# Mean nearest-neighbour distance, electron affinity, band gap and ionisation energy of films with (100) faces that contain oxygen

Below are mean nearest-neighbour distance, electron affinity, band gap and ionisation energy for 7 films with (100) faces that contain oxygen. The values come from PBEsol calculations run in the unnamed plane-wave code.

| crystal | crystal structure | film | mean nearest-neighbour distance (Å) | electron affinity (eV) | band gap (eV) | ionisation energy (eV) |
|---|---|---|---|---|---|---|
| Y2O3(100) | – | 11 Å, O at the surface | 2.2105 | 1.63 | 3.569 | 5.20 |
| CaSO4(100) | Cmcm | 7.0 Å | 1.6259 | 1.76 | 5.750 | 7.51 |
| ZrTiO4(100) | I-4m2 | 5.8 Å | 1.8916 | 4.04 | 2.614 | 6.66 |
| Bi2SeO2(100) | I4/mmm | 3.9 Å | 2.2662 | 3.47 | 1.520 | 4.99 |
| Zr2SO3(100) | – | 10 Å, S at the surface | 2.1084 | 5.27 | 1.307 | 6.58 |
| ThSO(100) | P4/nmm | 7.9 Å | 2.4622 | 2.86 | 2.128 | 4.99 |
| YTaO4(100) | P2_1 | 15.3 Å | 2.0077 | 3.91 | 2.912 | 6.82 |

As a rule, where the ionisation energy is higher, the mean nearest-neighbour distance is smaller. Against the trend, YTaO4(100) has a higher ionisation energy than ZrTiO4(100), 6.82 eV against 6.66 eV, and a mean nearest-neighbour distance that is larger, 2.0077 Å against 1.8916 Å. The mean nearest-neighbour distance ranges from 1.6259 Å for CaSO4(100) to 2.4622 Å for ThSO(100).